Listed below are the degree of spin polarisation near the Fermi level and net spin moment per atom of 7 crystals that contain iron, as calculated with PBE in CP2K 2026.2. Mean atomic masses are derived from the formulas and do not come from the calculations.

| crystal | structure | degree of spin polarisation (%) | net moment per atom (μB) | mean atomic mass (u) |
|---|---|---|---|---|
| Fe3Ni | Cu3Au type | 71 | 2.14 | 56.56 |
| FeCo3 | P4/mmm | 70 | 1.92 | 58.16 |
| Fe5Co4Pd | P4/mmm | 53 | 2.17 | 62.14 |
| Fe2BiP | P-6m2 | 63 | 0.60 | 87.91 |
| MnFePt | Imm2 | 38 | 2.31 | 101.95 |
| Fe2PdPt | P4/mmm | 54 | 1.69 | 103.30 |
| FeAuPd6 | P4/mmm | 31 | 0.61 | 111.42 |

A higher degree of spin polarisation near the Fermi level usually comes with a lower mean atomic mass in this table, with some exceptions. One exception is Fe2BiP: its degree of spin polarisation near the Fermi level is higher than that of Fe5Co4Pd (63 % against 53 %), yet its mean atomic mass is higher, at 87.91 u against 62.14 u.